### Change in volume per atom and distance to the site's neighbours of point defects in crystals that contain tin

The table lists the change in volume per atom and distance to the site's neighbours of 8 point defects in crystals that contain tin. We calculate all values with PBEsol in the unnamed plane-wave code.

| crystal | crystal structure | defect | change in volume (%) | mean distance to neighbours (Å) |
|---|---|---|---|---|
| Si6Ge7Sn | C2 | 16.7% B | -5.94 | 2.108 |
| Cu2ZnSnS4 | I-42m | Pt-doped, cell of 40 atoms | 0.73 | 2.339 |
| SrSnO3 | Imma | 16.7% S | 12.27 | 2.481 |
| Ni3Cu3Sn2 | Pm | 25% Cd | -0.54 | 2.663 |
| MgSnAsP | I2_12_12_1 | Ca-doped, cell of 40 atoms | 1.40 | 2.780 |
| MgAg2SnTe4 | I-42m | In-doped, cell of 40 atoms | 0.76 | 2.838 |
| SnS2 | Fd-3m | Ge-doped, cell of 24 atoms | -0.41 | 2.866 |
| InAg6Sn | P4/mmm | Hg-doped, cell of 32 atoms | -0.12 | 2.937 |

In this table, the change in volume per atom and the distance to the site's neighbours show no clear relation. Hg-doped InAg6Sn has the largest distance to the site's neighbours in the table (2.937 Å), and Si6Ge7Sn with 16.7% B has the smallest distance to the site's neighbours (2.108 Å).